This table brings together 14 crystals of two elements and their longitudinal speed of sound, transverse speed of sound and mean nearest-neighbour distance. The numbers come from EAM calculations run in LAMMPS.

\begin{tabular}{lrrrr}
\hline
crystal & structure & longitudinal speed of sound (km/s) & transverse speed of sound (km/s) & mean nearest-neighbour distance (Å) \\
\hline
NiAg4 & I4/m & 4.0 & 1.898 & 2.8073 \\
AgW3 & P2/m & 4.9 & 2.571 & 2.7234 \\
CoAg & P2/m & 4.8 & 2.259 & 2.6659 \\
Cu3Ag & Cu3Au type & 4.8 & 2.289 & 2.6574 \\
TiNi & CsCl type & 5.5 & 2.620 & 2.6391 \\
CoMo3 & Immm & 5.6 & 3.072 & 2.6275 \\
Fe4Pd3 & R-3m & 4.7 & 2.260 & 2.5901 \\
Co3Pd & Cmmm & 5.1 & 2.475 & 2.5863 \\
Co3Pd & R-3m & 5.2 & 2.492 & 2.5238 \\
NiCu & P4/mmm & 5.2 & 2.886 & 2.5149 \\
Co4Ag & C2 & 4.9 & 2.255 & 2.5072 \\
CoCu & Cmmm & 5.0 & 2.624 & 2.4766 \\
Fe4Ni & I4/m & 6.3 & 3.220 & 2.4728 \\
Al4Ni3 & C2/m & 6.3 & 2.945 & 2.3958 \\
\hline
\end{tabular}

The transverse speed of sound and the longitudinal speed of sound mostly go up together in this table: a higher transverse speed of sound usually comes with a higher longitudinal speed of sound. CoCu goes against this: its transverse speed of sound is higher than that of Co3Pd (R-3m) (2.624 km/s against 2.492 km/s), yet its longitudinal speed of sound is lower (5.0 km/s against 5.2 km/s). Of all the crystals in the table, Fe4Ni has the highest transverse speed of sound at 3.220 km/s, while NiAg4 has the lowest transverse speed of sound at 1.898 km/s. The mean transverse speed of sound is 2.254 km/s among the 5 crystals that contain silver, compared with 2.733 km/s among the rest.